Computed density and lattice parameter a: crystals with the Heusler structure

For this exercise we took 9 crystals with the Heusler structure and calculated their density and lattice parameter a with TPSS, using VASP. The results are in the table. The mean atomic mass depended only on the formula, so it was not part of the calculated results.

```
crystal,density (g/cm³),a (Å),mean atomic mass (u)
Ba2AgSb,5.8,8.340,126.1
MnGaPt2,14.5,6.176,128.7
NiCu2Sn,9.4,5.998,76.1
AlGaRu2,9.2,5.996,74.7
AlGaNi2,7.5,5.749,53.5
MnGaNi2,8.5,5.739,60.5
VAlFe2,6.9,5.661,47.4
MnAlCo2,7.4,5.646,49.9
BeAlCo2,6.4,5.439,38.5
```

The lattice parameter a and the mean atomic mass tended to move together. Crystals whose lattice parameter a was larger mostly had a mean atomic mass that was higher. The trend did not hold for every pair. Ba2AgSb had the larger lattice parameter a (8.340 Å against 6.176 Å), yet its mean atomic mass (126.1 u) was lower than that of MnGaPt2 (128.7 u). Averaged over the 5 crystals that contain aluminium, the lattice parameter a was 5.698 Å. Averaged over the others, it was 6.563 Å.